I calculated the net spin moments per atom of 9 crystals that contain barium with PBE+U in VASP, and the table below lists the results. The mean atomic mass is not a result of the calculations. It follows directly from the formula.

```
crystal	mean atomic mass (u)	net moment per atom (μB)
BaGdGa (Pnma)	121.4	0.000
Ba2GdSbO6 (Fm-3m)	65.0	0.700
Ba3FeRhO6 (R-3c)	60.6	0.455
Ba3MnGaO6 (R-3c)	57.5	0.364
Ba2MnFeO5 (Fmmm)	51.7	0.087
Ba2SrMn3O7 (Pmmm)	49.2	1.000
Ba4Cr6WO16 (Fmm2)	48.2	0.000
Ba2V2O7 (Cmcm)	44.4	0.000
BaCo2Si2O8 (P1)	33.8	0.615
```

I see no clear relation between the net spin moment per atom and the mean atomic mass in this table.

I cannot tell from these calculations whether every one of these crystals can be made. Some are known only on paper.